Below, 13 crystals of three elements are listed together with their linear thermal expansion coefficient at 300 K, bulk modulus, entropy at 298 K and birefringence. All values were obtained from calculations with PBEsol in VASP.

| crystal | linear thermal expansion at 300 K (×10⁻⁶/K) | bulk modulus (GPa) | entropy at 298 K (J/(K·mol of atoms)) | birefringence, extraordinary less ordinary index |
|---|---|---|---|---|
| RbKTe (half-Heusler) | 28.2 | 13.43 | 52 | 0.000 |
| LiAlTe2 (I-42d) | 8.9 | 29.85 | 36 | 0.066 |
| Mg2TeS (P3m1) | 4.6 | 43.75 | 33 | 0.028 |
| BaClF (P4/nmm) | 21.6 | 48.26 | 36 | −0.013 |
| ZnCd3Se4 (P-43m) | 5.0 | 55.46 | 41 | 0.000 |
| SrHgO2 (R-3m) | 8.0 | 62.15 | 31 | 0.302 |
| BaSr3F8 (Pm-3m) | 18.2 | 70.29 | 29 | 0.000 |
| LiZnP (half-Heusler) | 15.0 | 70.34 | 24 | 0.000 |
| CaSeO4 (I4_1/a) | 14.2 | 85.30 | 19 | −0.025 |
| Sr3CaO4 (Pm-3m) | 16.9 | 98.07 | 27 | 0.000 |
| TiPtSn (half-Heusler) | 7.2 | 152.08 | 33 | 0.000 |
| AlAgO2 (R-3m) | 7.2 | 171.31 | 18 | −0.172 |
| SnSiO4 (I4_1/a) | 6.5 | 205.14 | 15 | 0.015 |

A general tendency is observed for the bulk modulus to fall as the entropy at 298 K rises. The tendency is not followed by TiPtSn and LiZnP. Although the entropy at 298 K of TiPtSn is higher (33 J/(K·mol of atoms) against 24 J/(K·mol of atoms)), its bulk modulus is higher than that of LiZnP (152.08 GPa against 70.34 GPa). The entropy at 298 K ranges from 15 J/(K·mol of atoms) for SnSiO4 to 52 J/(K·mol of atoms) for RbKTe.